This table contains minimum optical phonon frequency, maximum zone-centre phonon frequency without LO shift, mean nearest-neighbour distance and formation energy of 12 crystals of space group Imm2, computed at the SevenNet-0 level with SevenNet.

\begin{tabular}{lrrrr}
\hline
crystal & min. optical phonon at Γ (cm⁻¹) & max. phonon at Γ, no LO shift (cm⁻¹) & mean nearest-neighbour distance (Å) & formation energy (eV/atom) \\
\hline
Mg2Cu3O5 & 67 & 512 & 1.9739 & -1.2955 \\
LaLuAl2O6 & -79 & 726 & 1.9878 & -3.3266 \\
CaMgTi2O6 & -160 & 770 & 1.9881 & -3.0145 \\
NbCrWN3 & -78 & 612 & 2.0745 & -0.4671 \\
AlBi3O6 & -39 & 621 & 2.0929 & -1.5720 \\
ScSn2BiO6 & -70 & 663 & 2.0996 & -1.6228 \\
TaVN2 & 148 & 471 & 2.1447 & -0.9789 \\
ZrHfTiN3 & 117 & 482 & 2.2144 & -1.7565 \\
Sc2GaIn2N5 & -118 & 548 & 2.2406 & -0.6784 \\
Si3Ge & 96 & 392 & 2.3826 & 0.0011 \\
TaNbAsP & 114 & 315 & 2.5606 & -0.7436 \\
GeBi2Te3S & -143 & 193 & 2.8387 & -0.1013 \\
\hline
\end{tabular}

The highest formation energy in the table is found for Si3Ge (0.0011 eV/atom), the lowest for LaLuAl2O6 (-3.3266 eV/atom). Crystals with a higher formation energy mostly have a lower maximum zone-centre phonon frequency without LO shift. An exception is seen for NbCrWN3 and TaVN2: NbCrWN3 has the higher formation energy of the two (-0.4671 eV/atom against -0.9789 eV/atom), yet its maximum zone-centre phonon frequency without LO shift is higher (612 cm⁻¹ against 471 cm⁻¹). A second departure is seen between AlBi3O6 and ZrHfTiN3. The formation energy is higher for AlBi3O6 (-1.5720 eV/atom) than for ZrHfTiN3 (-1.7565 eV/atom), whereas the maximum zone-centre phonon frequency without LO shift is higher for AlBi3O6 (621 cm⁻¹) than for ZrHfTiN3 (482 cm⁻¹). The 5 crystals that contain oxygen have a mean formation energy of -2.1663 eV/atom, against -0.6750 eV/atom for the remaining crystals.

In the phonon table, negative frequencies are used to denote imaginary modes. Their presence indicates that the structure is not stable in this form.